### Results for point defects in crystals that contain germanium: gap between filled and empty levels and maximum atomic spin moment

For 15 point defects in crystals that contain germanium, we calculated the gap between filled and empty levels and maximum atomic spin moment with HSE06@PBE, using GPAW. The results are collected in the following table. The crystal structures had been relaxed with PBEsol before these calculations.

```
crystal,crystal structure,defect,gap between filled and empty levels (eV),max. spin moment of an atom (μB)
GeSeS,Cc,12.5% Sb,0.67,0.25
MgGa2GeN4,I-4,"Mg vacancy, cell of 31 atoms",0.89,0.18
SiGeN2O,Cc,"H-doped, cell of 30 atoms",1.42,0.19
Ge2SiN4,Cc,"N interstitial, cell of 29 atoms",1.50,0.18
Ge3Sn3N8,Pm,6.25% C,1.64,0.23
GeTe2O6,P2_1/c,8.33% F,1.74,0.37
Si3Ge3N8,Pm,6.25% C,1.83,0.23
Hf5GeN8,Pm,12.5% C,2.00,0.23
Ge3N4,I-43d,6.25% C,2.18,0.24
SiGeSnN4,Pm,6.25% C,2.22,0.24
Li2ZnGeO4,Pc,6.25% N,2.48,0.28
SiGeO4,C222_1,"Si vacancy, cell of 23 atoms",2.76,0.59
Zr2HfGeO8,I-4,"N-doped, cell of 24 atoms",2.77,0.26
GeO2,P3_221,16.7% N,2.79,0.31
GeSn3O8,Pmmm,"F interstitial, cell of 25 atoms",2.81,0.42
```

In most cases, the crystal with the larger maximum atomic spin moment also has the larger gap between filled and empty levels. This does not hold for GeSeS with 12.5% Sb and Ge3Sn3N8 with 6.25% C. The maximum atomic spin moment of GeSeS with 12.5% Sb is larger (0.25 μB against 0.23 μB), but its gap between filled and empty levels of 0.67 eV is smaller than the 1.64 eV of Ge3Sn3N8 with 6.25% C. Splitting the table helps here: the 8 crystals that contain nitrogen have an average maximum atomic spin moment of 0.21 μB, the other crystals one of 0.35 μB.